Calculated net spin moment per atom and density of states near the Fermi level for crystals that contain iron

For 14 crystals that contain iron, the net spin moment per atom and density of states near the Fermi level were calculated with PBE, using SIESTA. The results are collected in the table that follows. All structures entered the calculations already relaxed, the relaxation having been done with PBEsol. The mean atomic mass is included for reference. It depends only on the formula and not on any calculation.

| crystal | mean atomic mass (u) | net moment per atom (μB) | DOS within 0.2 eV of the Fermi level (states/eV per atom) |
|---|---|---|---|
| CsFe2SiAs (I4mm) | 70 | 0.49 | 0.79 |
| Nb2FePt3 (R-3m) | 138 | 0.52 | 1.23 |
| LaFeNi4 (P-6m2) | 72 | 0.64 | 0.94 |
| CrFeCu4Ge2 (R-3m) | 63 | 0.82 | 0.61 |
| FeNi2Pd2Pt (C2) | 97 | 0.89 | 0.98 |
| MnFeSi (P6_3/mmc) | 46 | 0.90 | 0.68 |
| FeNi4Pt (P3m1) | 81 | 0.92 | 1.38 |
| FeCoB (Fmmm) | 42 | 0.97 | 0.72 |
| Fe2C (Pnnm) | 41 | 1.05 | 0.77 |
| MnFeNi6 (P4/mmm) | 58 | 1.23 | 0.69 |
| Fe2Co3Ni3 (Pmmm) | 58 | 1.49 | 0.81 |
| Fe3Ni2Pt (P3m1) | 80 | 1.65 | 0.80 |
| Fe5Co3NiPt (Amm2) | 71 | 1.88 | 0.92 |
| Fe3CoNi (Fmm2) | 57 | 2.01 | 0.75 |

The spread in density of states near the Fermi level is bounded by CrFeCu4Ge2, at 0.61 states/eV per atom, and FeNi4Pt, at 1.38 states/eV per atom. As a rule, though not without exceptions, the density of states near the Fermi level rises with the mean atomic mass. The tendency does not hold everywhere. For CrFeCu4Ge2, the mean atomic mass is 63 u, above the 41 u of Fe2C, but the density of states near the Fermi level of CrFeCu4Ge2, 0.61 states/eV per atom, is lower than that of Fe2C, 0.77 states/eV per atom. Those 5 crystals that contain platinum average 1.06 states/eV per atom in density of states near the Fermi level, while the remaining ones average 0.75 states/eV per atom. A close match in mean atomic mass does not guarantee a close match in density of states near the Fermi level. FeNi4Pt and Fe3Ni2Pt lie at 81 u and 80 u in the one, yet at 1.38 states/eV per atom and 0.80 states/eV per atom in the other.